# The effective electron masses of crystals that contain silicon

In this example, GPAW 26.7.0 and PBE were used to calculate the effective electron masses for 12 crystals that contain silicon, and the results are collected in the table below. For the geometry, the structures were taken as relaxed earlier with PBEsol. Unlike the other columns, the mean atomic mass comes from the formula alone, not from the calculations.

| crystal | structure | electron mass (mₑ) | mean atomic mass (u) |
|---|---|---|---|
| TiSi2O6 | C222 | 3.216 | 22.2 |
| HfSiO4 | F-43m | 0.646 | 45.1 |
| SnSiO4 | C2 | 0.626 | 35.1 |
| SiAsPO7 | P2_1 | 0.578 | 24.6 |
| SiO2 | P6_422 | 0.524 | 20.0 |
| Si3GeO8 | Cmmm | 0.425 | 23.7 |
| Si5SnC6 | P3m1 | 0.411 | 27.6 |
| BeSiN2 | I-42d | 0.356 | 16.3 |
| HfSi2SnO8 | Immm | 0.341 | 40.1 |
| ZrSiC2 | P3m1 | 0.289 | 35.8 |
| SiGeSnN4 | Pm | 0.279 | 39.4 |
| SnSiO4 | Cmmm | 0.266 | 35.1 |

Comparing mean atomic mass and effective electron mass in this table, no clear relation between the two appears.